We consider 7 films that contain silicon. Their ionisation energy, surface energy, electron affinity and minimum direct gap were computed in the unnamed code at the PBE level and are listed below.

| crystal | crystal structure | film | ionisation energy (eV) | surface energy (J/m²) | electron affinity (eV) | minimum direct gap (eV) |
|---|---|---|---|---|---|---|
| SiO2(010) | Pna2_1 | 10.7 Å | 8.05 | 1.87 | 4.3 | 3.7 |
| ZnSiO3(100) | C2/m | 10.0 Å | 6.48 | 1.38 | 4.9 | 1.6 |
| LiSiNO(100) | Pca2_1 | 10.5 Å | 5.96 | 1.52 | 2.4 | 3.6 |
| ZnSiN2(11-20) | P3m1 | 10.7 Å | 5.04 | 0.86 | 4.1 | 0.9 |
| SnGeSiC(11-20) | R3m | 3.8 Å | 4.86 | 0.78 | 4.0 | 0.9 |
| Si2GeC(100) | Pmn2_1 | 10.0 Å | 4.84 | 0.45 | 4.5 | 0.6 |
| Mg4SiGe(101) | P4/mmm | 3.6 Å | 3.55 | 0.63 | 2.9 | 0.7 |

The minimum direct gap and the surface energy tend to rise together. Where the minimum direct gap is larger, the surface energy is mostly higher too. At the top of the range lies SiO2(010), with a surface energy of 1.87 J/m². At the bottom lies Si2GeC(100), with 0.45 J/m². We may divide the table into two groups. The 3 crystals that contain oxygen have a mean surface energy of 1.59 J/m². The others have one of 0.68 J/m².